### Fermi velocity and degree of spin polarisation near the Fermi level for a set of crystals of three elements

The table lists Fermi velocity and degree of spin polarisation near the Fermi level for 9 crystals of three elements. All values were calculated with LDA in FLEUR. The calculations start from structures already relaxed with PBEsol.

```
crystal     structure  mean Fermi velocity (×10⁵ m/s)  degree of spin polarisation (%)
ErZnPb   half-Heusler                             0.4                            95.95
VNiSi    half-Heusler                             1.5                            64.70
CrCo2Si       Heusler                             1.6                            63.70
GaCo2Re       Heusler                             1.6                            21.75
LuVCd            I4mm                             1.7                             8.70
FePtB2           Amm2                             2.6                            28.47
MnGaNi2        I4/mmm                             3.1                            18.84
Mn2CdSi        P4/mmm                             3.5                            41.12
Al2CoAg        P4/mmm                             4.5                             2.89
```

Of all entries, ErZnPb has the highest degree of spin polarisation near the Fermi level (95.95 %) and Al2CoAg the lowest (2.89 %). On the whole, Fermi velocity runs against degree of spin polarisation near the Fermi level: where the degree of spin polarisation near the Fermi level is higher, the Fermi velocity tends to be lower. The trend does not hold for Mn2CdSi and LuVCd. Although the degree of spin polarisation near the Fermi level of Mn2CdSi is higher (41.12 % versus 8.70 %), its Fermi velocity is higher (3.5 ×10⁵ m/s versus 1.7 ×10⁵ m/s). Averaged over the 3 crystals that contain silicon, the degree of spin polarisation near the Fermi level is 56.51 %. The remaining crystals average 29.43 %.